The data set covers 11 sheets that contain tin. For each of them it gives the mean nearest-neighbour distance and layer spacing, calculated with r2SCAN+D3(BJ) using VASP 6.6.1.

| crystal | form | mean nearest-neighbour distance (Å) | layer spacing (Å) |
|---|---|---|---|
| GeSnBi4Te8 | 2 layers | 3.0187 | 14.37 |
| ZrSnTe4 | 2 layers | 2.9102 | 6.83 |
| Sn2TeSe2S | 2 layers | 2.6834 | 6.39 |
| Sn3Se5S | 2 layers | 2.6649 | 6.21 |
| Sn3Se4S2 | 2 layers | 2.6334 | 6.20 |
| Sn3Se2S4 | 2 layers | 2.5941 | 6.08 |
| Sn2SeS3 | 2 layers | 2.5920 | 5.97 |
| VSn2Se6 | 2 layers | 2.5331 | 5.95 |
| CdSn5O6 | 2 layers | 2.1633 | 4.76 |
| SnO2 | 5 layers | 2.0945 | 4.41 |
| ZnSn3O4 | 2 layers | 2.0934 | 4.83 |

As a tendency, mean nearest-neighbour distance and layer spacing rise together. Entries with a larger mean nearest-neighbour distance generally show a larger layer spacing. Not every pair follows this. CdSn5O6 has a larger mean nearest-neighbour distance than ZnSn3O4, 2.1633 Å against 2.0934 Å, yet its layer spacing is smaller: 4.76 Å against 4.83 Å. Of all entries, GeSnBi4Te8 has the largest mean nearest-neighbour distance (3.0187 Å) and ZnSn3O4 the smallest (2.0934 Å).